The 12 crystals of space group C2/m below are listed with their volume per atom and maximum atomic spin moment, computed by PBE+U in VASP. Unlike the other columns, the mean atomic mass requires no calculation beyond the formula.

| crystal | volume per atom (Å³) | max. spin moment of an atom (μB) | mean atomic mass (u) |
|---|---|---|---|
| La2GdCd2As6 | 24.49 | 6.9 | 101 |
| SrGd2Ga3Ag8 | 21.26 | 7.0 | 105 |
| Ca2NiAs2O8 | 14.50 | 1.8 | 32 |
| Ba4FeRe2O12 | 14.31 | 3.8 | 62 |
| Ti2CoAgF11 | 13.69 | 2.8 | 31 |
| Cs2Ti4Cr2O13 | 13.57 | 2.2 | 37 |
| NaV4O10 | 13.41 | 0.5 | 26 |
| Sr2VIrO6 | 12.15 | 0.0 | 51 |
| Na2V9O19 | 11.76 | 1.1 | 27 |
| Li2V6O13 | 11.70 | 1.1 | 25 |
| FeOsO4 | 10.93 | 4.2 | 52 |
| Mg3VNi3O8 | 10.09 | 1.8 | 29 |

Of the crystals listed, SrGd2Ga3Ag8 has the largest maximum atomic spin moment (7.0 μB) and Sr2VIrO6 the smallest (0.0 μB). Crystals with a larger maximum atomic spin moment tend to have a higher mean atomic mass. Counter to this, Mg3VNi3O8 combines a larger maximum atomic spin moment than Sr2VIrO6 (1.8 μB against 0.0 μB) with a lower mean atomic mass (29 u against 51 u). The 9 crystals that contain oxygen have a mean maximum atomic spin moment of 1.8 μB, the remaining ones 5.6 μB.